I calculated the bulk modulus, formation energy, transverse speed of sound and shear modulus of 15 crystals that contain boron with PET-OMat-S, using UPET, and the values are collected below.

```
crystal               bulk modulus (GPa)  formation energy (eV/atom)  transverse speed of sound (km/s)  shear modulus (GPa)
TiB2 (P6/mmm)                        248                       -1.04                              7.42                247.1
Al2GaB3N6 (Cm)                       237                       -0.82                              5.91                136.7
Zr2BC (P-3m1)                        186                       -0.59                              4.29                113.4
BN (wurtzite)                        360                       -1.24                             10.44                376.2
AlBP2 (P3m1)                         101                       -0.22                              5.40                 74.7
Ga5BSb5As (Pmm2)                      52                        0.02                              2.13                 24.4
CoNi3B2 (Fmm2)                       257                       -0.26                              3.52                100.9
CoNi2PdB4 (Pm)                       250                       -0.17                              3.42                 91.7
MnFeB (P4/nbm)                       171                       -0.35                              4.05                124.6
Sc3Al3GaIn4BN12 (P3)                 150                       -0.77                              3.70                 67.9
MnFe2NiB2 (Fmm2)                     224                       -0.29                              4.03                121.2
La3InB (Pm-3m)                        43                       -0.18                              1.72                 17.5
Fe7NiB4 (Cmm2)                       231                       -0.29                              3.97                119.6
FeCoB2 (Amm2)                        281                       -0.36                              4.47                144.6
TiB (I4_1/amd)                       195                       -0.81                              6.01                165.5
```

- In general, where the transverse speed of sound is higher, the formation energy tends to be lower.
- One exception is AlBP2: its transverse speed of sound is higher than that of Sc3Al3GaIn4BN12 (5.40 km/s against 3.70 km/s), yet its formation energy is higher (-0.22 eV/atom against -0.77 eV/atom).
- The formation energy ranges from -1.24 eV/atom for BN to 0.02 eV/atom for Ga5BSb5As.
- Taking the 3 crystals that contain nitrogen separately, I get a mean formation energy of -0.94 eV/atom. The other crystals average -0.38 eV/atom.

Whether every crystal here can be made is not something these calculations show. Some of them exist only on paper.